We calculated the band gap and volume per atom of 8 crystals that contain antimony with PBE+D3(BJ) in the unnamed code, and the results are listed below. Keep in mind that the mean atomic mass column is taken from the formula, not from the calculations.

| crystal | structure | band gap (eV) | mean atomic mass (u) | volume per atom (Å³) |
|---|---|---|---|---|
| TaSbH8 | Pmmm | 0.0 | 31.08 | 9.005 |
| B5SbN6 | P-6m2 | 0.0 | 21.65 | 11.012 |
| Sb2S3 | R-3m | 0.2 | 67.94 | 23.667 |
| BiSbS3 | P2_1/m | 0.5 | 85.38 | 24.789 |
| TaSbCl8 | P2/m | 0.7 | 58.63 | 26.942 |
| Ga2SbBr | Cm | 0.6 | 85.28 | 28.425 |
| BiSb3Te3Se2S | Cm | 0.0 | 114.71 | 29.238 |
| InBiSb2Te6 | R3m | 0.0 | 133.29 | 31.678 |

Looking down the volume per atom column, the largest value belongs to InBiSb2Te6 (31.678 Å³) and the smallest to TaSbH8 (9.005 Å³). The volume per atom and the mean atomic mass mostly go up together in this table: a larger volume per atom usually comes with a higher mean atomic mass.

Not every crystal fits, though. B5SbN6 has a larger volume per atom than TaSbH8 (11.012 Å³ against 9.005 Å³), yet a lower mean atomic mass (21.65 u against 31.08 u). On average, the volume per atom is 28.568 Å³ for the 3 crystals that contain bismuth and 19.810 Å³ for the rest.